Mean nearest-neighbour distance and band gap of crystals that contain barium

Using VASP 6.6.1, I obtained the mean nearest-neighbour distance and band gap of 18 crystals that contain barium at the PBE level. These calculated values are listed in the table.

```
crystal         structure  mean nearest-neighbour distance (Å)  band gap (eV)
Ba3SrI4O2              Cm                                2.897            3.2
BaZnO2             P3_121                                2.135            2.3
BaSrHfTiO6         P4/nmm                                2.175            1.8
BaSrTi2O6            R-3m                                2.152            1.7
Ba2BiSbO6            C2/m                                2.199            1.7
BaNa2Sr3Li2H12      P-4m2                                2.096            1.6
Ba2NaLiPd2H6        P-3m1                                2.049            1.3
BaMg2AsP             P4mm                                2.703            1.1
BaLi2Si4             Ima2                                2.623            0.9
Ba2LaNbSe6           C2/m                                2.772            0.4
Ba3ZnP2Se          P4/mmm                                2.802            0.3
BaFe2S3              Cmcm                                2.345            0.0
BaZn2B2            I4/mmm                                2.430            0.0
Ba2InReO6           Fm-3m                                2.200            0.0
Ba2CrCuF8            Fmmm                                2.075            0.0
BaSrDyTaO6          F-43m                                2.227            0.0
BaCaMn2O6          P4/mmm                                2.085            0.0
BaSnSO2              P4mm                                2.303            0.0
```

A similar mean nearest-neighbour distance does not imply a similar band gap here. The mean nearest-neighbour distance of BaNa2Sr3Li2H12 is 2.096 Å and that of BaCaMn2O6 is 2.085 Å, but their band gaps are 1.6 eV and 0.0 eV. The band gaps and mean nearest-neighbour distances in the table do not vary together in any evident manner. I find a mean band gap of 1.7 eV for the 5 crystals that contain strontium, and of 0.6 eV for the rest.

The band gaps reported here were obtained with PBE, which usually underestimates band gaps compared with experiment. I note that such calculations cannot tell whether each of these crystals can actually be made, and some exist only as hypothetical structures.